Results for crystals of space group Pmmn: phonon-limited resistivity at 300 K, product of resistivity and mean free path and density of states near the Fermi level

Below are 10 crystals of space group Pmmn with their phonon-limited resistivity at 300 K, product of resistivity and mean free path and density of states near the Fermi level. All values come from PBEsol calculations run in the unnamed code.

```
crystal  resistivity from phonons at 300 K (μΩ cm)  resistivity × mean free path (×10⁻¹⁶ Ω m²)  DOS within 0.2 eV of the Fermi level (states/eV per atom)
AlAg                                             6                                        13.6                                                        0.2
CuPt                                            10                                         8.1                                                        0.8
AlSb                                            31                                        10.5                                                        0.4
OsB2                                            25                                        15.2                                                        0.2
CuAg                                             3                                         7.8                                                        0.3
CuRh                                            19                                         6.5                                                        1.3
AgPd                                             6                                        10.5                                                        0.6
CuIr                                            17                                         7.6                                                        1.0
AgAu                                             3                                         8.9                                                        0.3
RuB2                                            30                                        19.0                                                        0.2
```

- Crystals that contain copper (4 of them) average 0.8 states/eV per atom in density of states near the Fermi level, compared with 0.3 states/eV per atom for the remaining entries.
- The product of resistivity and mean free path and the density of states near the Fermi level tend to move in opposite directions: where the product of resistivity and mean free path is larger, the density of states near the Fermi level is usually lower.
- An exception appears with AgPd, whose product of resistivity and mean free path of 10.5 ×10⁻¹⁶ Ω m² exceeds that of CuAg (7.8 ×10⁻¹⁶ Ω m²). Its density of states near the Fermi level, 0.6 states/eV per atom, is nevertheless higher than that of CuAg, 0.3 states/eV per atom.